# Density of states near the Fermi level and work function for a set of films that contain silicon

Below you will find 6 films that contain silicon with their density of states near the Fermi level and work function, all of them computed with revPBE in Quantum ESPRESSO 7.5. I should mention that the geometries were relaxed with PBE before these calculations were done.

| crystal | crystal structure | film | DOS within 0.2 eV of the Fermi level (states/eV per atom) | work function (eV) |
|---|---|---|---|---|
| Si5C(11-20) | – | 7 Å, Si at the surface | 0.2 | 4.785 |
| Si4SnC(11-20) | – | 7 Å, Sn at the surface | 0.2 | 4.186 |
| W2MoSi6(110) | C2/m | 8.5 Å | 0.4 | 4.513 |
| HfTaSi4(001) | – | 9 Å, Hf at the surface | 0.5 | 3.541 |
| TiNbSiGe(010) | Cm | 5.4 Å | 0.6 | 4.103 |
| ScVSi4(110) | F222 | 8.4 Å | 0.7 | 3.648 |

There is a general tendency for the density of states near the Fermi level to fall as the work function rises, though not in every case. This does not hold for W2MoSi6(110) and Si4SnC(11-20). Although W2MoSi6(110) has a larger work function, 4.513 eV against 4.186 eV, its density of states near the Fermi level of 0.4 states/eV per atom is higher than the 0.2 states/eV per atom of Si4SnC(11-20).